**Calculated minimum direct gap and volume per atom of crystals that contain titanium**

Below are the minimum direct gap and volume per atom of 16 crystals that contain titanium, obtained from optB88-vdW calculations in SIESTA. The mean atomic mass is independent of the calculations, being determined by the formula.

```
crystal           structure  minimum direct gap (eV)  mean atomic mass (u)  volume per atom (Å³)
TiO2                   C2/m                     2.93                    27                 12.11
Ba2HfTiO6            P4/mmm                     2.38                    60                 13.86
HfTiPb2S6              Amm2                     1.08                    83                 24.42
BaTiO3     cubic perovskite                     1.90                    47                 12.95
PbTiO3                 P4mm                     2.21                    61                 12.91
TiS3                 P2_1/m                     0.32                    36                 18.75
BaSrTi2O6             Fm-3m                     1.78                    42                 12.57
TiCoSb         half-Heusler                     1.72                    76                 17.21
TiO2                   Pbcn                     2.64                    27                 10.42
ZrTiPb2S6              Amm2                     1.06                    75                 24.84
CaTiO3     cubic perovskite                     2.37                    27                 11.61
ScTi2AgO6             I-42m                     1.78                    34                 10.98
TiRhSb         half-Heusler                     1.59                    91                 19.54
CaTi2PbO6              P4mm                     2.71                    44                 12.36
Ba2TiSnO6            P4/mmm                     2.35                    54                 13.88
ScTi2CuO6             I-42m                     0.87                    30                 10.67
```

Among these crystals, the volume per atom is largest for ZrTiPb2S6 (24.84 Å³) and smallest for TiO2 (Pbcn) (10.42 Å³). Ordered by volume per atom, the crystals fall roughly into the same order of mean atomic mass. One departure from this trend concerns TiS3 and PbTiO3. Although the volume per atom of TiS3 is larger (18.75 Å³ versus 12.91 Å³), its mean atomic mass is lower (36 u versus 61 u). Calculations of this kind do not show whether all of these crystals can be made, and some of them exist only on paper.